Crystals with the antifluorite structure: Drude plasma energy, bulk modulus, elastic constant C11 and product of resistivity and mean free path

For 6 crystals with the antifluorite structure, Drude plasma energy, bulk modulus, elastic constant C11 and product of resistivity and mean free path were calculated with PBEsol using VASP. The results are listed below.

| crystal | Drude plasma energy (eV) | bulk modulus (GPa) | C11 (GPa) | resistivity × mean free path (×10⁻¹⁶ Ω m²) |
|---|---|---|---|---|
| Ti2Ni | 4.388 | 129 | 165 | 7.137 |
| Co2P | 5.771 | 248 | 465 | 8.140 |
| Ir2P | 7.785 | 308 | 633 | 9.168 |
| Rh2P | 6.777 | 255 | 525 | 9.604 |
| Al2Au | 7.665 | 115 | 155 | 10.036 |
| Ir2Sb | 6.795 | 221 | 325 | 10.556 |

Of all entries, Ir2P shows the highest bulk modulus and Al2Au the lowest: 308 GPa against 115 GPa. Every crystal holds the same rank for elastic constant C11 as for bulk modulus.

In the series Co2P 248 GPa, Rh2P 255 GPa, Ir2P 308 GPa, only one element changes, and bulk modulus increases at every step. The 3 crystals that contain phosphorus have a mean bulk modulus of 270 GPa. The others average 155 GPa.